We calculated the density and volume per atom of 9 crystals of four elements with PBEsol, using GPAW. The table collects the results. The column with the mean atomic mass needs no calculation. The formula fixes it.

```
crystal      structure  density (g/cm³)  mean atomic mass (u)  volume per atom (Å³)
TiTa2Nb2C5        R-3m             10.1                 65.56                  10.8
Ti3MoSi3Ge          Pm              5.6                 49.55                  14.6
K2GaAgF6         Fm-3m              3.9                 36.98                  15.6
Ti2SnPbS6       P4/mmm              4.9                 61.40                  20.7
Sr3Hf3In2C2      P-4m2              7.7                105.20                  22.6
SrZn2SbAs         P3m1              5.7                 83.01                  24.1
Ga2Cu2Te3S          Pc              5.8                 85.17                  24.5
Cd2HgTe2S         Imm2              6.4                118.78                  30.8
HfAlTlBi2        P-4m2              8.9                165.56                  30.9
```

The volume per atom ranges from 10.8 Å³ for TiTa2Nb2C5 up to 30.9 Å³ for HfAlTlBi2. Crystals with a higher mean atomic mass mostly have a larger volume per atom too. K2GaAgF6 and TiTa2Nb2C5 are one counterexample. The mean atomic mass of TiTa2Nb2C5 (65.56 u) is higher than that of K2GaAgF6 (36.98 u), but the volume per atom of TiTa2Nb2C5 (10.8 Å³) is smaller than that of K2GaAgF6 (15.6 Å³). Averaged over the 3 crystals that contain titanium, the volume per atom is 15.4 Å³. Over the remaining ones it is 24.8 Å³.